Calculated electron affinity, ionisation energy and minimum direct gap of films with (110) faces that contain oxygen

The table lists the electron affinity, ionisation energy and minimum direct gap of 8 films with (110) faces that contain oxygen. All values were calculated with PBE0@PBE in GPAW 26.7.0. Structure relaxation was done separately, with PBEsol.

```
crystal	crystal structure	film	electron affinity (eV)	ionisation energy (eV)	minimum direct gap (eV)
BaSrO2(110)	P4/mmm	8.0 Å	0.7	4.6	3.8
Mg2ZnGeO4(110)	–	8 Å, Ge at the surface	1.8	5.5	5.1
MgO(110)	rock salt	17.9 Å	1.9	6.4	4.5
Mg2ZnCdO4(110)	P4mm	11.0 Å	3.0	6.2	4.0
ZrHfO4(110)	I4_1/a	7.1 Å	1.1	7.4	6.4
In2Si2O7(110)	C2/m	15.6 Å	4.1	9.1	5.1
Lu2Si2O7(110)	C2/m	15.9 Å	1.8	8.5	6.7
CaSO4(110)	F-43m	9.0 Å	1.8	8.4	6.6
```

No crystal in the table has a minimum direct gap above that of Lu2Si2O7(110), which is 6.7 eV. No crystal has one below that of BaSrO2(110), which is 3.8 eV. Crystals with a larger minimum direct gap mostly have a higher ionisation energy as well. Compare CaSO4(110) with In2Si2O7(110). CaSO4(110) has a minimum direct gap of 6.6 eV, In2Si2O7(110) one of 5.1 eV. Still, CaSO4(110) has a lower ionisation energy, with 8.4 eV against 9.1 eV. Group the crystals by whether they contain magnesium. There are 3 that do, with a mean minimum direct gap of 4.5 eV. The others have a mean minimum direct gap of 5.7 eV.